The table lists effective hole mass and mean nearest-neighbour distance for 10 crystals of space group Pm, calculated with PBEsol in the unnamed plane-wave code. The mean atomic mass follows directly from the formula of each crystal and is not a result of the calculations.

```
crystal      hole mass (mₑ)  mean atomic mass (u)  mean nearest-neighbour distance (Å)
Ta3Al3N8                2.8                    53                                1.902
Ta3NbO10                2.1                    57                                1.893
TaNbSb2O10              1.8                    48                                1.916
HfSiSn2O8               1.7                    48                                1.942
Si5SnN8                 1.3                    27                                1.753
BaCaTi2O6               1.2                    37                                2.017
Cu4Bi3SbS8              1.1                    79                                2.342
MgZn2CdO4               0.5                    41                                1.986
Zn2CdHgSeS3             0.2                    77                                2.401
AlGa2As3                0.1                    65                                2.452
```

The effective hole mass is largest for Ta3Al3N8 (2.8 mₑ) and smallest for AlGa2As3 (0.1 mₑ). Crystals with a larger mean nearest-neighbour distance tend to have a smaller effective hole mass. The tendency does not hold in every case. Compare Ta3Al3N8 and Si5SnN8: the former has the larger mean nearest-neighbour distance (1.902 Å against 1.753 Å), but its effective hole mass is larger (2.8 mₑ against 1.3 mₑ). For the 3 entries that contain tantalum, the mean effective hole mass is 2.2 mₑ, compared with 0.9 mₑ for all other entries.